Effective electron mass and band gap computed for crystals that contain oxygen

The following table gives calculated effective electron mass and band gap for 13 crystals that contain oxygen. The calculations used LDA (VWN) and were carried out with FLEUR. Before the present calculations, each structure was relaxed with PBEsol.

```
crystal             electron mass (mₑ)  band gap (eV)
Ta2Hg2O7 (Fd-3m)                   0.2          0.527
ZnGa4CdO8 (F-43m)                  0.2          1.988
Mg2ZrTiO6 (P4/mmm)                 0.3          1.044
Si2GeSnO8 (Cmm2)                   0.3          2.394
ZnSiO3 (R32)                       0.3          3.251
LiInO2 (R-3m)                      0.3          2.320
MgGeO2 (R-3m)                      0.5          0.967
BeO (wurtzite)                     0.6          7.573
Zr3GeO8 (C2/m)                     0.6          2.172
LiScO2 (I4_1/amd)                  0.7          3.823
Sc2BiIO4 (P4/mmm)                  0.9          1.972
Cu2O (Pn-3m)                       0.9          0.586
ZrHf2SnO8 (C2/m)                   1.2          2.321
```

These data do not suggest a clear dependence of the effective electron mass on the band gap. Values of the band gap lie between 0.527 eV, for Ta2Hg2O7, and 7.573 eV, for BeO.